# Shear modulus, longitudinal speed of sound, lattice parameter a and lattice parameter b of crystals of space group I2_12_12_1

The following shear modulus, longitudinal speed of sound, lattice parameter a and lattice parameter b values were obtained from SevenNet calculations with SevenNet-l3i5. The set comprised 10 crystals of space group I2_12_12_1.

<table>
<tr><th>crystal</th><th>shear modulus (GPa)</th><th>longitudinal speed of sound (km/s)</th><th>a (Å)</th><th>b (Å)</th></tr>
<tr><td>CdSiSbAs</td><td>15</td><td>3.620</td><td>6.111</td><td>6.243</td></tr>
<tr><td>V2CoNiSiGe</td><td>39</td><td>6.472</td><td>5.467</td><td>5.488</td></tr>
<tr><td>AlGaAsP</td><td>35</td><td>5.601</td><td>5.619</td><td>5.622</td></tr>
<tr><td>SbNO</td><td>11</td><td>3.023</td><td>5.317</td><td>5.929</td></tr>
<tr><td>SiGeSnN4</td><td>78</td><td>7.226</td><td>6.802</td><td>7.115</td></tr>
<tr><td>AsNO</td><td>25</td><td>4.487</td><td>4.884</td><td>5.216</td></tr>
<tr><td>LiInSeS</td><td>15</td><td>3.708</td><td>5.848</td><td>5.943</td></tr>
<tr><td>PNO</td><td>52</td><td>6.695</td><td>4.524</td><td>4.849</td></tr>
<tr><td>MgZnSiO4</td><td>44</td><td>6.939</td><td>6.569</td><td>6.985</td></tr>
<tr><td>SiTeS</td><td>12</td><td>3.086</td><td>5.804</td><td>6.464</td></tr>
</table>

The upper end of the shear modulus range was 78 GPa, for SiGeSnN4. The lower end was 11 GPa, for SbNO. In most cases, the crystals with the higher longitudinal speed of sound also showed the higher shear modulus. MgZnSiO4 and PNO went against this trend. MgZnSiO4 had the higher longitudinal speed of sound of the two (6.939 km/s against 6.695 km/s), yet its shear modulus was lower: 44 GPa against 52 GPa. The shear modulus decreased at every step down the group: PNO 52 GPa, AsNO 25 GPa, SbNO 11 GPa.